Computed change in volume per atom and substitution energy for point defects in crystals that contain silicon

The table below lists the change in volume per atom and substitution energy of 14 point defects in crystals that contain silicon, as calculated with SevenNet-0+D3(BJ) in SevenNet.

```
crystal	crystal structure	defect	change in volume (%)	substitution energy (eV)
Al2SiO5	Pnnm	Zn-doped, cell of 32 atoms	2.40	5.8
CaMgSi2O6	C2/c	Cu-doped, cell of 40 atoms	0.10	5.7
MgSiO3	C2/m	N-doped, cell of 30 atoms	1.38	5.5
SiO2	I4_1/amd	B-doped, cell of 30 atoms	0.37	4.0
Mg2SiSnN4	I-4	Bi-doped, cell of 32 atoms	3.42	3.8
Si5GeN8	Pm	S-doped, cell of 42 atoms	2.92	3.0
Si3Ge3N8	Cc	In-doped, cell of 28 atoms	4.14	2.8
In2Si2O7	C2/m	Te-doped, cell of 55 atoms	0.42	2.8
Si2GeN4	Cc	In-doped, cell of 28 atoms	3.71	2.6
CrSi2	P6_422	Sn-doped, cell of 27 atoms	3.55	2.0
SiS2	P2_1/c	Sb-doped, cell of 36 atoms	1.71	1.9
SiSn	wurtzite	Co-doped, cell of 36 atoms	-0.80	1.8
SiGeO4	Cmmm	F-doped, cell of 24 atoms	1.96	0.8
SiGe4Sn	P3m1	As-doped, cell of 36 atoms	0.30	0.3
```

The substitution energy ranged from 0.3 eV for As-doped SiGe4Sn to 5.8 eV for Zn-doped Al2SiO5. The values did not reveal any clear connection between the change in volume per atom and the substitution energy. A mean substitution energy of 5.0 eV was found for the 3 crystals that contain magnesium, against 2.5 eV for the rest.

The defects carried no charge, and their energies were taken relative to the pure elements with which atoms were exchanged.